This table lists the volume per atom, density and minimum direct gap of 17 crystals of three elements. All values were calculated with PBEsol in VASP.

```
crystal          structure  volume per atom (Å³)  density (g/cm³)  minimum direct gap (eV)
LiClO3              P2_1/m                13.205            2.273                      5.1
Si3GeO8               P321                16.322            2.415                      4.8
K2CO3                 C2/c                15.526            2.464                      3.9
Al7GaN8                 Pm                10.574            3.638                      3.8
Mg2RuH6              Fm-3m                 7.874            3.649                      3.0
CaTiO3                 R3m                11.495            3.928                      2.9
ZrSnS4                  Pc                20.510            4.563                      0.7
Zn4Se3S                 Pm                21.600            5.098                      1.4
MgZn3O4               Imm2                11.282            5.233                      1.5
CsSb2Se4               P-1                29.916            5.490                      1.2
AlGa4N5                I-4                11.181            5.583                      2.2
CdTiO3                 R3c                11.242            6.153                      2.5
Cd3HgTe4                Pm                34.339            6.336                      0.2
GaInN2               P-3m1                13.053            6.760                      0.7
RbTaO3    cubic perovskite                13.068            7.990                      2.5
TaAsO4               P-4m2                10.812            8.188                      1.4
AuReO4              I4_1/a                13.564            9.124                      0.8
```

Which crystal has the highest density? It is AuReO4, at 9.124 g/cm³. The lowest belongs to LiClO3, at 2.273 g/cm³. Now compare density and minimum direct gap. Crystals with a higher density mostly have a smaller minimum direct gap. This is a tendency, not a strict rule.

Here is a case that breaks the rule. RbTaO3 has a density of 7.990 g/cm³, ZrSnS4 one of 4.563 g/cm³. So the density is higher for RbTaO3. Its minimum direct gap is 2.5 eV, though, and that is larger than 0.7 eV for ZrSnS4. A further case is CdTiO3 versus Zn4Se3S. CdTiO3 has the higher density, 6.153 g/cm³ compared with 5.098 g/cm³. Even so, its minimum direct gap is larger. It comes to 2.5 eV, while Zn4Se3S has 1.4 eV.